### Crystals of three elements: maximum atomic spin moment, formation energy and volume per atom

We calculated the maximum atomic spin moment, formation energy and volume per atom of 7 crystals of three elements with PBE, using VASP, and the results are listed below. The mean atomic mass does not come out of the calculations but follows from the chemical formula.

```
crystal    structure  max. spin moment of an atom (μB)  formation energy (eV/atom)  mean atomic mass (u)  volume per atom (Å³)
Cr6Fe6B        Fd-3m                              0.99                        0.13                 50.60                  10.9
Mn2PBr          R-3m                              3.76                       -0.35                 55.19                  18.8
La3Fe13B2     P6/mmm                              2.44                       -0.05                 64.69                  14.2
Fe6CoPt       P4/mmm                              2.75                       -0.06                 73.64                  12.3
Y6CdNi2         Immm                              0.00                       -0.30                 84.80                  25.4
Ti10CoHg6      P-31m                              0.00                        0.01                102.42                  18.3
Y3CoAu5          R-3                              1.65                       -0.65                145.61                  20.9
```

Among these crystals, Cr6Fe6B has the highest formation energy (0.13 eV/atom) and Y3CoAu5 the lowest (-0.65 eV/atom). If you compare pairs of crystals, the one with the larger volume per atom mostly has the lower formation energy. An example that breaks the pattern: Ti10CoHg6 (volume per atom 18.3 Å³, formation energy 0.01 eV/atom) and Fe6CoPt (volume per atom 12.3 Å³, formation energy -0.06 eV/atom). Although the volume per atom of Ti10CoHg6 is larger, its formation energy is higher.